Calculations with LDA in CP2K 2026.2 give the effective electron mass, Young's modulus and Poisson's ratio listed below for 7 crystals that contain chlorine.

| crystal | structure | electron mass (mₑ) | Young's modulus (GPa) | Poisson's ratio |
|---|---|---|---|---|
| ZrPCl | P3m1 | 0.976 | 57.88 | 0.233 |
| Bi2PICl2 | Pmn2_1 | 0.502 | 25.59 | 0.321 |
| Ca3SbCl3 | Pm-3m | 0.366 | 62.19 | 0.235 |
| BiClO | P4/nmm | 0.365 | 91.07 | 0.296 |
| CsRbAgSbCl6 | F-43m | 0.347 | 34.42 | 0.347 |
| Ca2AsCl | P3m1 | 0.311 | 29.63 | 0.377 |
| Ca2BiCl | P3m1 | 0.231 | 27.27 | 0.357 |

The largest effective electron mass in the table belongs to ZrPCl, at 0.976 mₑ, and the smallest to Ca2BiCl, at 0.231 mₑ. In most cases, the crystals with a larger effective electron mass are those with a lower Poisson's ratio. An exception is found in Bi2PICl2 and Ca3SbCl3: although the effective electron mass of Bi2PICl2 is larger (0.502 mₑ against 0.366 mₑ), its Poisson's ratio is higher than that of Ca3SbCl3 (0.321 against 0.235).